The table below lists the density of states near the Fermi level and maximum atomic spin moment of 6 point defects in crystals that contain oxygen. All values were calculated with PBEsol in SIESTA 5.4.2. The calculations start from structures that were relaxed earlier with r2SCAN.

| crystal | crystal structure | defect | DOS within 0.4 eV of the Fermi level (states/eV per atom) | max. spin moment of an atom (μB) |
|---|---|---|---|---|
| La2BiO2 | I4/mmm | Mo-doped, cell of 25 atoms | 0.200 | 3.7 |
| Y3TiO6 | P-62m | 5.56% P | 0.366 | 0.4 |
| NbCrO4 | I-4m2 | 25% N | 0.406 | 2.0 |
| VO2 | P4_2/mnm | S-doped, cell of 24 atoms | 0.430 | 1.3 |
| CoPdO2 | R-3m | Fe-doped, cell of 28 atoms | 0.456 | 3.3 |
| Fe2O3 | R-3c | 16.7% P | 0.675 | 3.1 |

The two ends of the density of states near the Fermi level column are Fe2O3 with 16.7% P, whose value of 0.675 states/eV per atom is the highest, and Mo-doped La2BiO2, whose value of 0.200 states/eV per atom is the lowest. In this table, the density of states near the Fermi level and the maximum atomic spin moment show no clear relation to each other.